Each row of the table is one of 11 crystals that contain caesium. The band gap and mean nearest-neighbour distance are given for each. The calculations used PBE and were run in GPAW.

```
crystal        structure  band gap (eV)  mean nearest-neighbour distance (Å)
CsCd4As3          P4/mmm            0.2                               2.9050
Cs2Se           P6_3/mmc            1.8                               3.6882
Cs2WCl2F4         P4/mmm            0.0                               2.5242
Cs2Pt           P6_3/mmc            1.7                               3.5681
Cs2Ni2PdSe4         C2/m            0.7                               2.6647
CsK3Cd2Hg2Sb4         Pm            0.0                               3.1602
Cs4PbTeC             R3m            1.1                               3.2579
Cs2INO8            I-4m2            0.0                               1.8730
CsCl           CsCl type            5.0                               3.6349
CsRb3H4            Pm-3m            2.5                               3.0712
CsKCl2            P4/mmm            4.6                               3.3885
```

A rough rule holds in this set. A larger mean nearest-neighbour distance tends to come with a larger band gap. Treat it as a tendency only. Here is a case that breaks the rule. CsK3Cd2Hg2Sb4 has a mean nearest-neighbour distance of 3.1602 Å, Cs2Ni2PdSe4 one of 2.6647 Å. So the mean nearest-neighbour distance is larger for CsK3Cd2Hg2Sb4. Its band gap is 0.0 eV, though, and that is smaller than 0.7 eV for Cs2Ni2PdSe4.

Another exception is Cs2Se compared with CsKCl2. The mean nearest-neighbour distance of Cs2Se is larger (3.6882 Å vs. 3.3885 Å). Its band gap, however, is smaller (1.8 eV vs. 4.6 eV). Look at the 3 crystals that contain chlorine. On average their band gap is 3.2 eV. For all the others it is 1.0 eV. Keep in mind that not every crystal here has been made. Some exist only on paper, and the calculations cannot tell which.